Calculations with PBE in the unnamed code gave the minimum optical phonon frequency and shear modulus of 15 crystals that contain oxygen, which are collected in the table.

```
crystal               min. optical phonon at Γ (cm⁻¹)  shear modulus (GPa)
ZrSiO4 (Cmmm)                                     144                120.6
ScB3O6 (C2)                                       141                 23.8
ZrSiN2O (P2_1)                                    120                 39.0
BaSrGe2O6 (P4/mmm)                                114                109.1
HfO2 (P2_1/c)                                     107                 95.0
Sr2HfTiO6 (Amm2)                                   70                 70.8
BaAu2PbO4 (C2/m)                                   45                 16.3
InCuO2 (P6_3/mmc)                                  38                 36.2
MgZn2Cd3O6 (P3m1)                                  32                 25.8
Zn4AlInO7 (P6_3/mmc)                               27                 51.5
TiO2 (P3_121)                                      25                 14.8
KLaSn2O6 (Pmm2)                                    15                 78.8
ScAl2InO6 (P2_1/c)                                −79                 61.6
KLaTi2O6 (Fm-3m)                                 −156                104.7
KScTi2O6 (Fm-3m)                                 −323                 97.3
```

A plot of the minimum optical phonon frequency against the shear modulus for these crystals would show no clear trend. The minimum optical phonon frequency ranges from −323 cm⁻¹ for KScTi2O6 to 144 cm⁻¹ for ZrSiO4. Negative entries in the phonon frequency table are to be read as imaginary frequencies, and each one shows that the structure, as given, is not stable.